**Computed values of lattice parameter a and Fermi velocity for crystals of space group F-43m**

I used VASP 6.6.1 with optB88-vdW to calculate the lattice parameter a and Fermi velocity of 6 crystals of space group F-43m. The table collects the results. The column with the mean atomic mass is taken from the formula, not from the calculations.

| crystal | a (Å) | mean atomic mass (u) | mean Fermi velocity (×10⁵ m/s) |
|---|---|---|---|
| MnGaFeCo | 5.69 | 60 | 1.07 |
| MnFeCoGe | 5.69 | 61 | 1.58 |
| MnFeCoSn | 5.95 | 72 | 1.60 |
| MnAlCoSi | 5.64 | 42 | 3.29 |
| MnInFeCo | 6.00 | 71 | 1.67 |
| AlNi2Ag | 5.95 | 63 | 5.71 |

No crystal here has a lattice parameter a above that of MnInFeCo (6.00 Å) or below that of MnAlCoSi (5.64 Å). Where the mean atomic mass is higher, the lattice parameter a tends to be larger too. One deviation concerns MnFeCoSn and MnInFeCo: with 72 u against 71 u, MnFeCoSn has the higher mean atomic mass, yet its lattice parameter a, 5.95 Å, is smaller than the 6.00 Å of MnInFeCo.